Calculated band gaps of crystals of two elements

For 11 crystals of two elements, the table reports the band gaps as calculated with r2SCAN in GPAW 26.7.0. The calculations use crystal structures relaxed beforehand with another method, r2SCAN+rVV10. The mean atomic mass does not come from the calculations. It follows from the formula.

```
crystal  structure  band gap (eV)  mean atomic mass (u)
BS            R-3m           2.24                    21
BS        wurtzite           0.00                    21
GeTe          Pnma           0.34                   100
GeH4          C2/c           1.47                    15
InCl          Cmcm           1.16                    75
HS       rock salt           0.00                    17
GeC           P3m1           0.00                    42
HS        wurtzite           0.00                    17
WTe2      P6_3/mmc           0.99                   146
GeO         P4/nmm           1.06                    44
SiC          P-6m2           2.15                    20
```

The table reveals no clear link between the mean atomic mass and the band gap.